The following table contains calculated minimum optical phonon frequency and Young's modulus for 17 crystals that contain boron. The calculations used SevenNet-l3i5 as implemented in SevenNet 0.13.0. The mean atomic mass is not a result of the calculations. It follows from the chemical formula.

```
crystal    structure  min. optical phonon at Γ (cm⁻¹)  mean atomic mass (u)  Young's modulus (GPa)
NaBO2         P2_1/c                             25.6                 16.45                   47.0
GaBSbAs          R3m                             73.8                 69.30                   75.9
AlB6Sb7           R3                             93.7                 67.44                  117.0
AlRe2B2         Cmmm                             70.3                 84.20                  193.8
Y2ScBN4       I4/mmm                           -697.9                 36.20                  195.2
MgFeB4        P6/mmm                            113.8                 20.57                  202.5
NbReB           Fmmm                             94.5                 96.64                  234.8
CoNiB2        Pmn2_1                            138.4                 34.81                  235.9
CoNiB           Fmmm                             89.2                 42.81                  254.4
CrCoB2        Pmn2_1                            155.0                 33.14                  260.8
FeCo3B2         Fmm2                             65.2                 42.38                  267.3
MnFeW4B4        P4/m                             99.5                 88.94                  285.6
MnMoB8          P2/m                            132.3                 23.74                  310.2
FeNiMo4B4       C2/m                            140.6                 54.16                  317.0
MnWB8           P2/m                            130.2                 32.53                  326.9
TaNbB2          Amm2                            168.3                 73.87                  362.6
MnCr4FeB4       P4/m                            174.9                 36.20                  371.0
```

Crystals with a higher minimum optical phonon frequency generally have a higher Young's modulus as well. MgFeB4 departs from this tendency: its minimum optical phonon frequency is higher than that of FeCo3B2 (113.8 cm⁻¹ against 65.2 cm⁻¹), yet its Young's modulus is lower (202.5 GPa against 267.3 GPa). Of the crystals listed, MnCr4FeB4 has the highest minimum optical phonon frequency (174.9 cm⁻¹) and Y2ScBN4 the lowest (-697.9 cm⁻¹). Imaginary phonon frequencies are listed in the table as negative numbers. Their presence shows that the structure, as given, is not stable. The calculations do not indicate which of these crystals can actually be made, and certain of them have been described only in theory.